Crystals that contain nickel: calculated formation energy and net spin moment per atom

Calculations with PBE in VASP provided the formation energy and net spin moment per atom of 18 crystals that contain nickel, which are listed in the table below.

| crystal | formation energy (eV/atom) | net moment per atom (μB) |
|---|---|---|
| Ca4NiPd4As5 (Cmcm) | −0.865 | 0.00 |
| Sc3Ni4Si4 (Immm) | −0.848 | 0.00 |
| Ni3O4 (Fd-3m) | −0.809 | 0.00 |
| Sr2Ni4Cu2P5 (I4/mmm) | −0.618 | 0.00 |
| VNiSi (P-62m) | −0.554 | 0.23 |
| LuNiGe3 (Cmmm) | −0.507 | 0.00 |
| Cs6CdNiO2 (P-6m2) | −0.368 | 0.01 |
| Ta6Ni16Ge7 (Fm-3m) | −0.366 | 0.00 |
| Mn3Ni2Si (Fd-3m) | −0.180 | 1.85 |
| V2CrCo6Ni3 (R-3m) | −0.135 | 0.15 |
| Ni2Cu3Pd5B2 (F-43m) | −0.119 | 0.04 |
| Nb3NiRu2C3 (Pmma) | −0.052 | 0.00 |
| MnNi4Cu3 (I4/mmm) | 0.005 | 0.59 |
| Ni7Cu (Fm-3m) | 0.015 | 0.48 |
| Co4Ni3Cu (P-4m2) | 0.047 | 1.07 |
| Ni3Cu (Cmmm) | 0.078 | 0.39 |
| NiAu (R-3m) | 0.166 | 0.21 |
| GaNiPtRe (F-43m) | 0.176 | 0.25 |

- For most pairs of crystals, the one with the larger net spin moment per atom also has the higher formation energy.
- VNiSi and Nb3NiRu2C3 run against this tendency. VNiSi has the larger net spin moment per atom of the two (0.23 μB and 0.00 μB), while its formation energy is lower (−0.554 eV/atom and −0.052 eV/atom).
- Likewise, Mn3Ni2Si has a larger net spin moment per atom than NiAu (1.85 μB versus 0.21 μB), while its formation energy is lower, at −0.180 eV/atom against 0.166 eV/atom.
- The formation energy ranges from −0.865 eV/atom for Ca4NiPd4As5 to 0.176 eV/atom for GaNiPtRe.